Crystals of space group P4/mmm: densities

The 16 crystals of space group P4/mmm in the table below were treated with PBE in VASP, and their calculated densities are listed. It should be borne in mind that the mean atomic mass is determined by the formula and not by the calculations.

```
crystal    density (g/cm³)  mean atomic mass (u)
LaScN2                 5.7                  53.0
ZnCd2Se2S              5.3                  80.0
HfB10                  4.5                  26.1
Al5Cl2                 2.3                  29.4
WGe3                  10.0                 100.4
B6C                    2.6                  11.0
SiC4                   3.2                  15.2
Hf2H5                 11.3                  51.7
Be2Pd                  5.3                  41.5
ZrF3                   5.8                  37.1
Cd                     6.8                 112.4
CrMoGe4                8.2                  73.1
SnS4                   3.6                  49.4
Ho4S                   8.0                 138.4
CaZrN                  3.3                  48.4
TiPbO4                 7.9                  53.2
```

Hf2H5 shows the highest density (11.3 g/cm³) and Al5Cl2 the lowest (2.3 g/cm³). Broadly speaking, the mean atomic mass follows the density: where one is higher, the other is usually higher. The comparison of Hf2H5 with Cd runs counter to this trend. Although Hf2H5 has the higher density of the two (11.3 g/cm³ against 6.8 g/cm³), its mean atomic mass is lower (51.7 u against 112.4 u). Of Cd and Hf2H5, the former has the heavier atoms yet is less dense. The difference lies in the volume per atom, which is 27.48 Å³ for Cd and 7.63 Å³ for Hf2H5. Ho4S and TiPbO4 have almost the same density (8.0 g/cm³ and 7.9 g/cm³) but clearly different values of the mean atomic mass (138.4 u and 53.2 u).